### A table of bulk modulus, formation energy, mean nearest-neighbour distance and Young's modulus for crystals of three elements

This table lists the bulk modulus, formation energy, mean nearest-neighbour distance and Young's modulus of 9 crystals of three elements. All values were calculated with revPBE+D3(BJ) in SIESTA 5.4.2.

```
crystal,structure,bulk modulus (GPa),formation energy (eV/atom),mean nearest-neighbour distance (Å),Young's modulus (GPa)
Rb2ICl,P4/mmm,16,-2.146,3.5750,22.4
In2SeS,P-3m1,36,-0.575,2.6156,46.4
Cd3Se2S,I-4m2,53,-0.564,2.6015,33.3
Mg3Se2S,I-4m2,52,-1.321,2.5118,37.7
Zn3Se2S,I-4m2,66,-0.603,2.4099,68.6
Al3AsP2,P3m1,86,-0.466,2.3634,115.8
MgSnN2,R3m,116,-0.409,2.0595,133.1
MgGeN2,R3m,131,-0.532,1.8933,163.6
ZnSiN2,R3m,189,-0.658,1.7783,239.7
```

Now compare Young's modulus and mean nearest-neighbour distance. Crystals with a higher Young's modulus mostly have a smaller mean nearest-neighbour distance. This is a tendency, not a strict rule. Here is a case that breaks the rule. In2SeS has a Young's modulus of 46.4 GPa, Cd3Se2S one of 33.3 GPa. So the Young's modulus is higher for In2SeS. Its mean nearest-neighbour distance is 2.6156 Å, though, and that is larger than 2.6015 Å for Cd3Se2S.

Start with the extremes. ZnSiN2 has the highest Young's modulus in the table, at 239.7 GPa. Rb2ICl has the lowest, at 22.4 GPa. Compare two groups. Group one: the 3 crystals that contain nitrogen, with a mean Young's modulus of 178.8 GPa. Group two: the rest, with 54.0 GPa.